## Crystals that contain indium: calculated volume per atom and band gap

The table lists the volume per atom and band gap of 12 crystals that contain indium, calculated with PBEsol in VASP 6.6.1.

```json
[
  {"crystal": "In2Ag2Te3Se", "structure": "C2", "volume per atom (Å³)": 31.509, "band gap (eV)": 0.00},
  {"crystal": "Al3In2Sb5", "structure": "Imm2", "volume per atom (Å³)": 31.317, "band gap (eV)": 0.58},
  {"crystal": "SrInCdSb2", "structure": "P3m1", "volume per atom (Å³)": 30.766, "band gap (eV)": 0.00},
  {"crystal": "Al5InSb6", "structure": "P31m", "volume per atom (Å³)": 30.102, "band gap (eV)": 0.82},
  {"crystal": "In2BSb2P", "structure": "I-4m2", "volume per atom (Å³)": 25.479, "band gap (eV)": 0.00},
  {"crystal": "In4Pd", "structure": "I4_1/a", "volume per atom (Å³)": 22.757, "band gap (eV)": 0.00},
  {"crystal": "In2Au4PdSn", "structure": "Pmm2", "volume per atom (Å³)": 19.419, "band gap (eV)": 0.00},
  {"crystal": "YInCd2O5", "structure": "P6_3/mmc", "volume per atom (Å³)": 15.078, "band gap (eV)": 0.97},
  {"crystal": "LaIn2BiO6", "structure": "R32", "volume per atom (Å³)": 13.881, "band gap (eV)": 1.95},
  {"crystal": "Zr2InAuO6", "structure": "Pmm2", "volume per atom (Å³)": 13.411, "band gap (eV)": 0.80},
  {"crystal": "Na2InH4ClO4", "structure": "P4/nmm", "volume per atom (Å³)": 13.129, "band gap (eV)": 3.35},
  {"crystal": "AlGaIn2N4", "structure": "Pc", "volume per atom (Å³)": 12.989, "band gap (eV)": 0.88}
]
```

For Na2InH4ClO4 and AlGaIn2N4, the volume per atom is almost the same (13.129 Å³ versus 12.989 Å³), whereas the band gap differs distinctly (3.35 eV versus 0.88 eV). A larger volume per atom generally goes with a smaller band gap in this set. Comparing Al3In2Sb5 with In2BSb2P gives a counterexample. The volume per atom of Al3In2Sb5 (31.317 Å³) exceeds that of In2BSb2P (25.479 Å³), while the band gap of Al3In2Sb5 (0.58 eV) is larger than that of In2BSb2P (0.00 eV). Separating the 4 crystals that contain oxygen from the others gives mean band gap values of 1.77 eV and 0.28 eV, respectively. Measured band gaps are usually larger than those obtained with PBEsol.